I run SevenNet-0 calculations in SevenNet for 11 crystals that contain silver, and the table shows the resulting mean nearest-neighbour distance and density. No calculation goes into the mean atomic mass. The formula fixes it.

```
crystal	mean atomic mass (u)	mean nearest-neighbour distance (Å)	density (g/cm³)
CrAgO2 (C2/m)	48	2.05	6.29
GaInAg2Se4 (I-4)	90	2.54	5.42
CoAg2SnS4 (I-42m)	65	2.35	4.79
GaAgSe2 (P-4m2)	84	2.52	5.41
Li2Ag3F6 (C2/m)	41	2.02	5.25
CoAgO2 (R-3m)	50	2.11	7.60
Zr2Cu3Ag (P3m1)	80	2.75	7.65
MgAg2SiTe4 (I-4)	97	2.66	5.04
Na3Ag3P2 (Pmmm)	57	2.61	3.80
AlAgSe2 (R3m)	73	2.44	4.69
Sc2Ta2AgAu (Cm)	126	2.93	10.62
```

The mean nearest-neighbour distance and the mean atomic mass mostly go together. A larger mean nearest-neighbour distance usually comes with a higher mean atomic mass. Zr2Cu3Ag and GaInAg2Se4 go against this: Zr2Cu3Ag has the larger mean nearest-neighbour distance (2.75 Å against 2.54 Å), yet its mean atomic mass is lower, 80 u against 90 u. Another exception comes from Na3Ag3P2 and GaAgSe2. The mean nearest-neighbour distance of Na3Ag3P2 is larger, at 2.61 Å compared with 2.52 Å for GaAgSe2, but Na3Ag3P2 still shows a mean atomic mass of 57 u, which is lower than the 84 u of GaAgSe2. The mean nearest-neighbour distance is largest for Sc2Ta2AgAu, at 2.93 Å, and smallest for Li2Ag3F6, at 2.02 Å. These calculations do not show whether all of these crystals can be made, and some of them exist only on paper.